Below are the minimum direct gaps of 9 crystals that contain tin. These were computed, not measured. We used G0W0@PBE as run in VASP 6.6.1. We did not relax the structures here. That had been done earlier with PBEsol. The mean atomic mass in the table followed directly from each formula.

| crystal | structure | minimum direct gap (eV) | mean atomic mass (u) |
|---|---|---|---|
| Si2Ge3Sn | I-4m2 | 0.7 | 65 |
| NbCoSn | half-Heusler | 1.6 | 90 |
| ZrNiSn | half-Heusler | 1.6 | 90 |
| Ti3SnS8 | P-4 | 2.7 | 43 |
| SnSiO4 | I4_1md | 4.5 | 35 |
| Si2GeSnO8 | Immm | 4.7 | 31 |
| Rb2SnCl6 | Fm-3m | 5.0 | 56 |
| Si3SnO8 | P2/m | 5.4 | 28 |
| Li2SnF6 | P-31m | 9.2 | 27 |

The minimum direct gap ranged from 0.7 eV for Si2Ge3Sn to 9.2 eV for Li2SnF6. We saw a tendency in the table. Where the mean atomic mass was higher, the minimum direct gap was mostly smaller. The tendency failed for Rb2SnCl6 and SnSiO4. Rb2SnCl6 had a higher mean atomic mass (56 u against 35 u). But its minimum direct gap of 5.0 eV was larger than the 4.5 eV of SnSiO4.